Films with (311) faces compared by density of states near the Fermi level and work function

The table collects calculated density of states near the Fermi level and work function for 6 films with (311) faces. The method was PBEsol, and the program SIESTA. The calculations use structures that had previously been relaxed with r2SCAN.

| crystal | crystal structure | film | DOS within 0.2 eV of the Fermi level (states/eV per atom) | work function (eV) |
|---|---|---|---|---|
| Pt(311) | fcc | 7.1 Å | 1.7 | 5.65 |
| GaFe3(311) | Cu3Au type | 6.5 Å | 0.8 | 4.11 |
| InPt3(311) | Cu3Au type | 3.6 Å | 0.8 | 4.72 |
| Al2Pt(311) | antifluorite | 14.2 Å | 0.4 | 4.19 |
| Cu3Pt(311) | Cu3Au type | 5.5 Å | 0.4 | 4.61 |
| NiSi2(311) | fluorite | 14.6 Å | 0.2 | 4.80 |

No crystal in the table exceeds Pt(311) in density of states near the Fermi level, which reaches 1.7 states/eV per atom there, and none falls below NiSi2(311), at 0.2 states/eV per atom. Knowing the density of states near the Fermi level of a crystal in this table tells us little about its work function.